# Summary of elastic constant C12, longitudinal speed of sound and estimated Vickers hardness in crystals that contain aluminium

Using UPET with PET-OMat-S, we computed the elastic constant C12, longitudinal speed of sound and estimated Vickers hardness of 9 crystals that contain aluminium. The table summarizes the results.

\begin{tabular}{lrrrr}
\hline
crystal & structure & C12 (GPa) & longitudinal speed of sound (km/s) & estimated Vickers hardness (GPa) \\
\hline
Al5B2N7 & R3m & 190.49 & 10.38 & 15.2 \\
AlN & wurtzite & 124.64 & 10.51 & 18.6 \\
Al2Ga3BN6 & P3m1 & 112.32 & 8.71 & 19.3 \\
Al3Ga3As2PN3 & P31m & 54.17 & 5.94 & 6.9 \\
AlIn2P2N & P3m1 & 49.38 & 5.33 & 5.4 \\
AlGeP & P3m1 & 43.04 & 6.36 & 7.0 \\
Al4GaAs5 & R3m & 39.09 & 5.52 & 6.0 \\
Al3SbAs2 & I-4m2 & 23.57 & 5.27 & 5.2 \\
AlIn2As3 & I-4m2 & 22.98 & 4.37 & 4.4 \\
\hline
\end{tabular}

The highest elastic constant C12 in the table belongs to Al5B2N7 (190.49 GPa), the lowest to AlIn2As3 (22.98 GPa). Crystals with a higher elastic constant C12 tend to have a higher longitudinal speed of sound as well. Compare Al5B2N7 and AlN: Al5B2N7 has the higher elastic constant C12, 190.49 GPa against 124.64 GPa, yet its longitudinal speed of sound of 10.38 km/s is lower than the 10.51 km/s found for AlN. For the 5 crystals that contain nitrogen, the mean elastic constant C12 is 106.20 GPa, compared with 32.17 GPa for all other entries.